### Crystals that contain silicon: calculated mean nearest-neighbour distance, minimum direct gap and density

Here we look at 8 crystals that contain silicon. Their mean nearest-neighbour distance, minimum direct gap and density, given in the table, come from calculations with PBEsol+D3(BJ) carried out in VASP 6.6.1. The mean atomic mass is fixed by the formula, so it is not among the calculated results.

```json
[
  {"crystal": "SiO2", "structure": "I-4", "mean nearest-neighbour distance (Å)": 1.6183, "minimum direct gap (eV)": 5.88, "mean atomic mass (u)": 20.0, "density (g/cm³)": 2.1},
  {"crystal": "Si3N4", "structure": "P6_3/m", "mean nearest-neighbour distance (Å)": 1.7294, "minimum direct gap (eV)": 4.42, "mean atomic mass (u)": 20.0, "density (g/cm³)": 3.2},
  {"crystal": "SiC", "structure": "P6_3mc", "mean nearest-neighbour distance (Å)": 1.8753, "minimum direct gap (eV)": 3.02, "mean atomic mass (u)": 20.0, "density (g/cm³)": 3.3},
  {"crystal": "SrAlSiH", "structure": "P3m1", "mean nearest-neighbour distance (Å)": 2.1033, "minimum direct gap (eV)": 1.31, "mean atomic mass (u)": 35.9, "density (g/cm³)": 3.4},
  {"crystal": "Mg3ZnSi2O8", "structure": "R-3m", "mean nearest-neighbour distance (Å)": 1.7760, "minimum direct gap (eV)": 3.77, "mean atomic mass (u)": 23.0, "density (g/cm³)": 4.1},
  {"crystal": "SiGe2C3", "structure": "P3m1", "mean nearest-neighbour distance (Å)": 1.9216, "minimum direct gap (eV)": 3.15, "mean atomic mass (u)": 34.9, "density (g/cm³)": 5.1},
  {"crystal": "SiGeO4", "structure": "I4_1md", "mean nearest-neighbour distance (Å)": 1.7883, "minimum direct gap (eV)": 2.97, "mean atomic mass (u)": 27.5, "density (g/cm³)": 5.3},
  {"crystal": "Si2PbC3", "structure": "Imm2", "mean nearest-neighbour distance (Å)": 1.9268, "minimum direct gap (eV)": 0.65, "mean atomic mass (u)": 49.9, "density (g/cm³)": 6.7}
]
```

The minimum direct gap is largest for SiO2, at 5.88 eV, and smallest for Si2PbC3, at 0.65 eV. If we order the crystals by mean nearest-neighbour distance, the minimum direct gap mostly decreases along the list, so a larger mean nearest-neighbour distance tends to come with a smaller minimum direct gap. One exception is SiGe2C3 compared with SiGeO4. Its mean nearest-neighbour distance of 1.9216 Å exceeds the 1.7883 Å of SiGeO4, while its minimum direct gap of 3.15 eV is larger than the 2.97 eV of SiGeO4. Compare SiGe2C3 and Si2PbC3. Their mean nearest-neighbour distance is almost equal (1.9216 Å and 1.9268 Å), while the minimum direct gap is 3.15 eV for the first and 0.65 eV for the second. If we split the table, the 3 crystals that contain oxygen come to a mean minimum direct gap of 4.21 eV, and the remaining ones to 2.51 eV.